In what follows, 8 point defects in crystals that contain carbon are compared by their distance to the site's neighbours, change in volume per atom and substitution energy, all calculated with SevenNet-0 in SevenNet.

| crystal | crystal structure | defect | mean distance to neighbours (Å) | change in volume (%) | substitution energy (eV) |
|---|---|---|---|---|---|
| HfC | I4/mmm | O-doped, +0.5% biaxial strain in the (001) plane, cell of 32 atoms | 2.381 | −0.2 | −3.913 |
| Y3SnC | Pm-3m | O-doped, cell of 35 atoms | 2.450 | −0.7 | −4.451 |
| Nb2C | CdI2 type | Ge-doped, cell of 27 atoms | 2.444 | 3.8 | 3.380 |
| TaNbC | P2/m | Hf-doped, cell of 24 atoms | 2.247 | 0.8 | −0.349 |
| Zr2InC | P6_3/mmc | Ga-doped, cell of 32 atoms | 3.253 | −0.8 | −0.058 |
| ZrNbCN | P4/mmm | P-doped, +3.6% biaxial strain in the (001) plane, cell of 32 atoms | 2.495 | 1.9 | −0.025 |
| Si7C | R3 | Al-doped, cell of 32 atoms | 1.945 | 1.1 | 0.293 |
| In2CS | P3m1 | Ti-doped, +1% biaxial strain in the (0001) plane, cell of 36 atoms | 1.858 | −0.7 | −1.961 |

Between Ga-doped Zr2InC and Ge-doped Nb2C lies the full spread in change in volume per atom, from −0.8 % to 3.8 %. In general, a higher substitution energy goes together with a larger change in volume per atom, though not in every case.

Against this tendency, Ga-doped Zr2InC has a higher substitution energy than O-doped HfC (−0.058 eV against −3.913 eV) but a smaller change in volume per atom (−0.8 % against −0.2 %). The 3 crystals that contain niobium have a mean change in volume per atom of 2.2 %, the others one of −0.3 %. The energies listed are for neutral defects, with atoms exchanged with the pure elements.